This table gathers calculated values of the effective electron mass and band gap for 9 crystals of four elements. All of them come from r2SCAN+rVV10 calculations run in the unnamed plane-wave code. Before these calculations, the crystal structures had been relaxed with a different method, rVV10.

<table>
<tr><th>crystal</th><th>structure</th><th>electron mass (mₑ)</th><th>band gap (eV)</th></tr>
<tr><td>NiCuH4O4</td><td>P-1</td><td>2.174</td><td>1.2</td></tr>
<tr><td>Ge3SnSe2S2</td><td>Pm</td><td>0.359</td><td>1.3</td></tr>
<tr><td>LiCoH4O4</td><td>P-1</td><td>1.110</td><td>2.0</td></tr>
<tr><td>WMo3Te6Se2</td><td>Imm2</td><td>0.759</td><td>0.8</td></tr>
<tr><td>VMnP2S6</td><td>C2</td><td>0.998</td><td>1.4</td></tr>
<tr><td>Ge6Sn2Te3Se5</td><td>Pm</td><td>0.304</td><td>0.7</td></tr>
<tr><td>MnFeH4O4</td><td>P2/m</td><td>0.401</td><td>0.5</td></tr>
<tr><td>GeSnBi4Te8</td><td>C2/m</td><td>0.136</td><td>0.6</td></tr>
<tr><td>GeBi2Te2S2</td><td>R3m</td><td>0.188</td><td>0.6</td></tr>
</table>

Looking at the band gap column, LiCoH4O4 stands at the top with 2.0 eV, whereas MnFeH4O4, at 0.5 eV, has the smallest band gap of the table. For most pairs of crystals in the table, the one whose effective electron mass is larger also has the larger band gap. A counterexample appears with NiCuH4O4 and VMnP2S6: with 2.174 mₑ against 0.998 mₑ, NiCuH4O4 has the larger effective electron mass, and still its band gap is smaller, at 1.2 eV compared with 1.4 eV.